### Computed maximum atomic spin moment and band gap of crystals that contain lithium

For 10 crystals that contain lithium, we calculated maximum atomic spin moment and band gap with LAK as implemented in VASP, and the results are collected below. For the structures, we relied on a prior relaxation with PBE. Unlike the other columns, the mean atomic mass needs no calculation, since the formula fixes it.

```
crystal	structure	max. spin moment of an atom (μB)	band gap (eV)	mean atomic mass (u)
LiNbMnO4	P4_322	4.50	2.2	31
Li3CuF6	Pna2_1	1.18	2.2	20
LiFeF4	Cmmm	4.30	2.2	23
Li2MgMn3O8	R-3m	2.98	2.0	24
Li3CuF6	R-3	1.18	1.9	20
Li2TaOsO6	R3	2.28	0.9	48
Li2V3MnO8	R3m	4.28	0.5	25
Li2NbOsO6	R3	0.00	0.0	39
Li2MnSn	Heusler	4.35	0.0	47
NaLiMn2S4	Pm	4.02	0.0	34
```

- Looking at the maximum atomic spin moment, LiNbMnO4 sits at the top with 4.50 μB, while Li2NbOsO6 is at the bottom with 0.00 μB.
- Knowing the maximum atomic spin moment of a crystal here tells you little about its mean atomic mass.
- A mean maximum atomic spin moment of 4.03 μB holds for the 5 crystals that contain manganese, while the rest average 1.79 μB.
- Compare Li2V3MnO8 and Li2MnSn: almost equal in maximum atomic spin moment (4.28 μB against 4.35 μB), but well apart in mean atomic mass (25 u against 47 u).